## Crystals of space group R3: volume per atom and density

Using SevenNet with SevenNet-0, we computed the volume per atom and density of 11 crystals of space group R3. The table summarizes the results. Unlike the other columns, the mean atomic mass follows directly from the formula.

| crystal | mean atomic mass (u) | volume per atom (Å³) | density (g/cm³) |
|---|---|---|---|
| MgZnGe2O6 | 33 | 10.220 | 5.38 |
| LuAlGa2O6 | 44 | 10.482 | 6.93 |
| Co3NiSi4 | 43 | 11.022 | 6.55 |
| CoNi3Si4 | 43 | 11.302 | 6.38 |
| Fe3TeO6 | 39 | 11.590 | 5.60 |
| Ti2RuBiO6 | 50 | 11.666 | 7.14 |
| Co3PdSi4 | 49 | 11.799 | 6.96 |
| Co3PtSi4 | 61 | 11.897 | 8.45 |
| Y3ScIn4O12 | 48 | 13.771 | 5.81 |
| Co4Se7S | 68 | 16.355 | 6.94 |
| Al2Se3 | 58 | 25.517 | 3.79 |

The largest volume per atom in the table belongs to Al2Se3 (25.517 Å³), the smallest to MgZnGe2O6 (10.220 Å³). On the whole, entries whose volume per atom is larger also show a higher mean atomic mass. Compare Fe3TeO6 and LuAlGa2O6: Fe3TeO6 has the larger volume per atom, 11.590 Å³ against 10.482 Å³, yet its mean atomic mass of 39 u is lower than the 44 u found for LuAlGa2O6. In the series Co3NiSi4 11.022 Å³, Co3PdSi4 11.799 Å³, Co3PtSi4 11.897 Å³, each step down the group brings a rise in volume per atom.